Table of elastic constant C33, elastic constant C12 and minimum optical phonon frequency for crystals of space group R3m that contain iodine

For 10 crystals of space group R3m that contain iodine, the elastic constant C33, elastic constant C12 and minimum optical phonon frequency given here were calculated with MACE-MPA-0+D3(BJ), using MACE.

```
crystal	C33 (GPa)	C12 (GPa)	min. optical phonon at Γ (cm⁻¹)
CaMgPI	77.71	32	76
LaYGeI2	65.33	21	53
BaYbPI	61.62	20	77
AgBiPI	52.47	32	40
AgBiAsI	47.87	30	43
AgBiSbI	33.54	21	32
Zn2PbI6	25.35	22	15
Mg2PbI6	21.93	14	15
Hg2PbI6	20.21	28	11
Cd2PbI6	20.13	13	14
```

Of all entries, Hg2PbI6 has the lowest minimum optical phonon frequency at 11 cm⁻¹, and BaYbPI the highest at 77 cm⁻¹. Crystals with a higher elastic constant C33 mostly also have a higher minimum optical phonon frequency. Not every pair follows the pattern. For CaMgPI and BaYbPI, the elastic constants C33 are 77.71 GPa and 61.62 GPa, so CaMgPI has the higher elastic constant C33, yet the minimum optical phonon frequencies are 76 cm⁻¹ and 77 cm⁻¹, and the minimum optical phonon frequency of CaMgPI is the lower one. Among the 4 crystals that contain lead, the minimum optical phonon frequency averages 14 cm⁻¹, while the others average 54 cm⁻¹.

Whether each of these crystals can actually be made is not decided by such calculations, and some exist only on paper.